I have now computed formation energy and density of states near the Fermi level for 11 crystals that contain tantalum with PBEsol, running Quantum ESPRESSO, and the results are collected in the following table. Mean atomic masses follow from the formulas alone. They are not output of the calculations.

```
crystal	structure	mean atomic mass (u)	formation energy (eV/atom)	DOS within 0.2 eV of the Fermi level (states/eV per atom)
Ta2VW3	Cmmm	160.73	-0.0576	0.752
Ta3Mo5	Pmmm	127.82	-0.1189	0.536
TiTaMo2	Imm2	105.18	-0.1573	0.854
Ta3V3GaGe	R3	104.75	-0.1934	1.503
TaAlNi	Cmmm	88.88	-0.2461	0.781
Ta3Ga2	P4/mbm	136.46	-0.3231	0.309
LiTa2SbN4	I-4m2	68.33	-0.5317	0.301
Ta2MoSi6	I4/mmm	69.60	-0.5346	0.225
TiTa2VC4	C2/m	63.59	-0.7101	0.412
Zr2Ta3C5	I4/mmm	78.54	-0.7886	0.302
Hf4TaC5	R-3m	95.50	-0.9714	0.211
```

I see a general tendency for a higher formation energy to go with a higher density of states near the Fermi level. The trend fails for Ta2VW3 and Ta3V3GaGe. Ta2VW3 leads in formation energy, −0.0576 eV/atom to −0.1934 eV/atom, and yet its density of states near the Fermi level of 0.752 states/eV per atom is lower than the 1.503 states/eV per atom of Ta3V3GaGe. For the 3 entries that contain vanadium, I get a mean density of states near the Fermi level of 0.889 states/eV per atom. The other crystals give a mean of 0.440 states/eV per atom.